Calculated shear modulus and Debye temperature of crystals of two elements

Calculations with r2SCAN+rVV10, run in VASP 6.6.1, supply the shear modulus and Debye temperature of the 9 crystals of two elements in the table.

| crystal | shear modulus (GPa) | elastic Debye temperature (K) |
|---|---|---|
| CsAu (CsCl type) | 9 | 110.8 |
| TlI (CsCl type) | 10 | 117.6 |
| ZrIn3 (Cu3Au type) | 22 | 194.8 |
| PbS (NiAs type) | 28 | 214.2 |
| ScSe (NiAs type) | 54 | 395.6 |
| Si5Ge3 (P-43m) | 64 | 506.3 |
| RuAs2 (Pnnm) | 121 | 491.8 |
| YN (rock salt) | 131 | 635.4 |
| TaSi2 (P6_222) | 159 | 562.9 |

On the whole, the Debye temperature grows with the shear modulus: where the shear modulus is higher, the Debye temperature is mostly higher too. Compare RuAs2 with Si5Ge3: the shear modulus of RuAs2, 121 GPa, exceeds that of Si5Ge3, 64 GPa, yet the Debye temperature of RuAs2, 491.8 K, is lower than the 506.3 K of Si5Ge3. YN has the highest Debye temperature in the table, 635.4 K, and CsAu the lowest, 110.8 K.